Calculated maximum gap near the Fermi level and maximum atomic spin moment of point defects in crystals that contain oxygen

The maximum gap near the Fermi level and maximum atomic spin moment of 15 point defects in crystals that contain oxygen were calculated with LDA+U in SIESTA 5.4.2 and are tabulated below. Structural relaxation preceded the calculations and was done with PBEsol.

\begin{tabular}{lrrrr}
\hline
crystal & crystal structure & defect & max. gap near the Fermi level (eV) & max. spin moment of an atom (μB) \\
\hline
ScBiO3 & R3c & Ti-doped, cell of 30 atoms & 2.468 & 0.8 \\
AlInCu2O4 & R-3m & In vacancy, cell of 31 atoms & 1.010 & 0.2 \\
AlGaCu2O4 & C2/m & Al vacancy, +2.4\% biaxial strain in the (10-10) plane, cell of 31 atoms & 0.719 & 0.3 \\
Li2TiSiO5 & P4/nmm & Bi-doped, cell of 36 atoms & 1.930 & 0.2 \\
Na2Mn3O7 & P-1 & N-doped, cell of 24 atoms & 1.385 & 3.0 \\
ZrTi3O8 & P2 & N-doped, cell of 24 atoms & 2.127 & 0.6 \\
TiO2 & C2 & N-doped, cell of 24 atoms & 2.632 & 0.8 \\
Hf2TiO6 & C222 & 12.5\% Ag & 2.387 & 0.2 \\
BaTiO3 & Pmm2 & N-doped, +0.8\% biaxial strain in the (100) plane, cell of 40 atoms & 1.397 & 0.7 \\
Li2TaNbO6 & R3 & Ti-doped, cell of 40 atoms & 3.231 & 0.2 \\
YCuO2 & R-3m & Pb-doped, cell of 28 atoms & 1.741 & 0.4 \\
SrTiO3 & I4/mcm & 16.7\% Br & 2.874 & 0.5 \\
TiSnO4 & Pmn2\_1 & Sn vacancy, cell of 23 atoms & 2.131 & 0.7 \\
MnFeC2O6 & R-3 & B-doped, cell of 40 atoms & 0.813 & 4.7 \\
MgZnO2 & P3m1 & Cu-doped, cell of 32 atoms & 1.024 & 0.5 \\
\hline
\end{tabular}

The maximum gap near the Fermi level ranges from 0.719 eV for the Al vacancy in AlGaCu2O4 to 3.231 eV for Ti-doped Li2TaNbO6. No consistent connection between maximum atomic spin moment and maximum gap near the Fermi level appears in the table. The mean maximum gap near the Fermi level is 1.157 eV for the 3 crystals that contain copper and 2.033 eV for the remainder.